A table of maximum shift of a host atom, outward shift of the neighbours and defect formation energy for point defects in crystals that contain antimony

What we had here were 11 point defects in crystals that contain antimony, and for each of them we calculated the maximum shift of a host atom, outward shift of the neighbours and defect formation energy with PET-MAD-S 1.6, using UPET.

| crystal | crystal structure | defect | max. shift of a host atom (Å) | mean outward shift of neighbours (Å) | defect formation energy (eV) |
|---|---|---|---|---|---|
| LaCuSb2 | P4/nmm | La vacancy, cell of 31 atoms | 0.24 | −0.08 | 4.3 |
| Ag6SnSb | Pmm2 | Sb-on-Ag antisite (site 3 of 4), cell of 32 atoms | 0.20 | 0.08 | 1.0 |
| Al5GaSb3P3 | Cm | Al vacancy (site 4 of 5), cell of 23 atoms | 0.57 | −0.27 | 2.2 |
| BiSbTe2Se | – | Te-on-Se antisite, sheet, cell of 35 atoms | 0.11 | 0.09 | 0.4 |
| Cu8Sb3As | P4mm | Sb vacancy (site 2 of 3), cell of 23 atoms | 0.13 | 0.01 | 1.5 |
| In2Au2BiSb | P-4m2 | In vacancy (site 2 of 2), cell of 23 atoms | 0.13 | 0.06 | 0.9 |
| AlGa2Sb3 | P3m1 | Sb vacancy (next to 3 Al and 1 Ga), cell of 23 atoms | 0.79 | 0.05 | 3.6 |
| PtSb2 | Pa-3 | Sb vacancy, cell of 23 atoms | 0.28 | 0.00 | 2.6 |
| Ga2SbAs | P3m1 | As vacancy, cell of 35 atoms | 2.68 | −0.68 | 2.9 |
| Ba2AlSb | Amm2 | Ba vacancy (next to 4 Al, 8 Ba and 3 Sb), cell of 31 atoms | 0.17 | −0.01 | 2.2 |
| ThSb2 | Cmme | Th vacancy, +1.5% biaxial strain in the (110) plane, cell of 23 atoms | 0.05 | −0.02 | 2.3 |

There was a rough trend the other way round: a higher defect formation energy tended to come with a smaller outward shift of the neighbours. An exception we marked was the Sb vacancy in AlGa2Sb3. Its defect formation energy of 3.6 eV was higher than the 2.2 eV of the Al vacancy in Al5GaSb3P3, but its outward shift of the neighbours of 0.05 Å came out larger than the −0.27 Å of the Al vacancy in Al5GaSb3P3. The defect energies were for neutral defects, with atoms exchanged with the pure elements.